Defect formation energy, density of states near the Fermi level and maximum shift of a host atom across point defects in crystals that contain silicon

Here we have 13 point defects in crystals that contain silicon. For each one, the defect formation energy, density of states near the Fermi level and maximum shift of a host atom were calculated with r2SCAN in the unnamed plane-wave code.

| crystal | crystal structure | defect | defect formation energy (eV) | DOS within 0.4 eV of the Fermi level (states/eV per atom) | max. shift of a host atom (Å) |
|---|---|---|---|---|---|
| TaSi2C3 | P3m1 | Si vacancy (site 2 of 4), cell of 47 atoms | 6.4 | 0.20 | 0.477 |
| TiReSi | P-62m | Si vacancy (6-fold site), cell of 26 atoms | 4.7 | 0.52 | 0.165 |
| Zr3Ti3SiGe2 | P-62m | Ge vacancy, cell of 26 atoms | 4.3 | 0.67 | 0.039 |
| TaSi4C5 | R3m | Si-on-C antisite (site 5 of 5), cell of 40 atoms | 3.9 | 0.21 | 0.580 |
| ZrSi2 | Fddd | Zr vacancy, cell of 35 atoms | 3.2 | 0.37 | 0.147 |
| SiGe3Sn2 | P3m1 | Ge interstitial, cell of 25 atoms | 3.0 | 0.15 | 1.562 |
| Ti8Si5Ge3 | P2/m | Ge vacancy (site 1 of 2), cell of 31 atoms | 1.8 | 0.59 | 0.170 |
| Ni2Pt2SiGe3 | Pm | Pt vacancy (next to 4 Ge, 4 Ni and 2 Si), cell of 31 atoms | 1.8 | 0.31 | 0.300 |
| Hf4Ti3IrSi8 | Pm | Si vacancy (site 6 of 8), cell of 31 atoms | 1.4 | 0.41 | 0.286 |
| Ti2WMoSi4 | Pmm2 | W-on-Ti antisite (next to 4 Mo, 6 Si and 2 Ti), cell of 32 atoms | 1.4 | 0.41 | 0.051 |
| Si4Ge3SnC2 | Cm | C vacancy (next to 2 Si), cell of 29 atoms | 1.3 | 0.14 | 0.742 |
| Pd2Si | Pnma | Pd-on-Si antisite, cell of 24 atoms | 0.3 | 0.28 | 0.644 |
| ZrTiSi4 | F222 | Ti-on-Zr antisite, cell of 36 atoms | -0.1 | 0.34 | 0.075 |

In the table, the Ge vacancy in Zr3Ti3SiGe2 has the highest density of states near the Fermi level. That value is 0.67 states/eV per atom. At the other end sits the C vacancy in Si4Ge3SnC2, with 0.14 states/eV per atom. Put the maximum shift of a host atom next to the density of states near the Fermi level. Where the maximum shift of a host atom is larger, the density of states near the Fermi level is mostly lower. Compare the Ge vacancy in Ti8Si5Ge3 with the Ti-on-Zr antisite in ZrTiSi4. The maximum shift of a host atom is 0.170 Å for the Ge vacancy in Ti8Si5Ge3 and 0.075 Å for the Ti-on-Zr antisite in ZrTiSi4. The density of states near the Fermi level is 0.59 states/eV per atom for the Ge vacancy in Ti8Si5Ge3 and 0.34 states/eV per atom for the Ti-on-Zr antisite in ZrTiSi4. So here the trend breaks, since the density of states near the Fermi level of the Ge vacancy in Ti8Si5Ge3 is higher. Each defect is neutral. The energy is for atoms swapped with the pure elements.